Results for point defects in crystals that contain tungsten: maximum shift of a host atom, defect formation energy and maximum gap near the Fermi level

For 6 point defects in crystals that contain tungsten, the maximum shift of a host atom, defect formation energy and maximum gap near the Fermi level were calculated with LDA using SIESTA. The results are collected in the following table.

| crystal | crystal structure | defect | max. shift of a host atom (Å) | defect formation energy (eV) | max. gap near the Fermi level (eV) |
|---|---|---|---|---|---|
| WMoSe4 | P-6m2 | Se-on-W antisite, cell of 24 atoms | 0.175 | 4.9 | 0.263 |
| WSeS | Pm | S vacancy (site 1 of 4), cell of 23 atoms | 0.058 | 4.1 | 0.311 |
| WMoO4 | P-6m2 | O interstitial, cell of 25 atoms | 0.652 | 2.4 | 0.499 |
| WMo3Te8 | Pmm2 | Mo interstitial, cell of 25 atoms | 1.886 | 3.0 | 0.245 |
| HfWO5 | C2/m | Hf interstitial, cell of 29 atoms | 0.761 | -3.8 | 2.058 |
| WS2 | P6_3/mmc | H interstitial, cell of 25 atoms | 0.086 | 1.3 | 0.387 |

In general, the defect formation energy is lower where the maximum gap near the Fermi level is larger. The trend does not hold for all pairs. The maximum gap near the Fermi level of the Se-on-W antisite in WMoSe4 is larger than that of the Mo interstitial in WMo3Te8 (0.263 eV against 0.245 eV), but its defect formation energy is higher (4.9 eV against 3.0 eV). For the rest of the table the mean maximum gap near the Fermi level is 0.919 eV, whereas for the 3 crystals that contain molybdenum it is 0.336 eV.